This table covers 11 films that contain iridium. Their density of states near the Fermi level and surface energy were calculated with PBEsol using Quantum ESPRESSO.

```
crystal            crystal structure    film  DOS within 0.2 eV of the Fermi level (states/eV per atom)  surface energy (J/m²)
RhIr3(010)                      C2/m   4.1 Å                                                      1.746                  3.243
CoIr2(0001)                CdI2 type  19.1 Å                                                      1.249                  2.263
PtIr4(110)                      I4/m  12.9 Å                                                      1.144                  3.375
CdIr4(10-11)                    R-3m   9.5 Å                                                      1.115                  2.412
CuIr2(101)                    I4/mcm   8.8 Å                                                      1.103                  1.724
NiPd2IrSi2(11-20)               P3m1   7.9 Å                                                      0.541                  1.974
IrWO4(100)                      Cmmm  13.1 Å                                                      0.489                  1.788
IrTe2(100)                      C2/m  10.0 Å                                                      0.474                  0.726
IrSi(001)                       Pnma  12.6 Å                                                      0.442                  2.499
ScIrSi3(100)                    I4mm   8.1 Å                                                      0.408                  1.256
IrMoO5(110)                     Amm2   6.8 Å                                                      0.340                  1.154
```

Of the crystals listed, RhIr3(010) has the highest density of states near the Fermi level, 1.746 states/eV per atom, and IrMoO5(110) the lowest, 0.340 states/eV per atom. The surface energy and the density of states near the Fermi level mostly rise together in this table. Compared with CuIr2(101), IrSi(001) has a higher surface energy, 2.499 J/m² against 1.724 J/m². Even so, its density of states near the Fermi level of 0.442 states/eV per atom is lower than that of CuIr2(101), 1.103 states/eV per atom. The 3 crystals that contain silicon have a mean density of states near the Fermi level of 0.464 states/eV per atom. The others average 0.958 states/eV per atom.